Here are 8 crystals that contain niobium with their longitudinal speed of sound, elastic constant C33 and elastic constant C13. None of these numbers were measured. They come from PET-OMat-S calculations run in UPET.

```
crystal              longitudinal speed of sound (km/s)  C33 (GPa)  C13 (GPa)
Na2TaNbS6 (R3)                                    3.843      38.74      20.03
Mg2NbAlS6 (R3)                                    5.153      70.21      23.88
NbSiBi (P4/nmm)                                   4.793     161.29      69.89
NbW2Si3Ge3 (I4mm)                                 6.066     391.40      81.59
NbCo6Si2Ge4 (P-6m2)                               6.339     435.83     105.88
TiNb3Co8 (P3m1)                                   5.978     324.67     115.42
TaNb2CN2 (P3m1)                                   7.472     715.92     155.58
Ta2Nb3C5 (P-6m2)                                  6.359     602.03     157.36
```

TaNb2CN2 has the highest elastic constant C33 in the table, at 715.92 GPa. Na2TaNbS6 has the lowest, at 38.74 GPa. As a rule, the longitudinal speed of sound goes up with the elastic constant C33. It is a tendency, not a law. The tendency does not hold for NbSiBi and Mg2NbAlS6. With 161.29 GPa against 70.21 GPa, NbSiBi has the higher elastic constant C33, but with 4.793 km/s against 5.153 km/s, its longitudinal speed of sound is lower.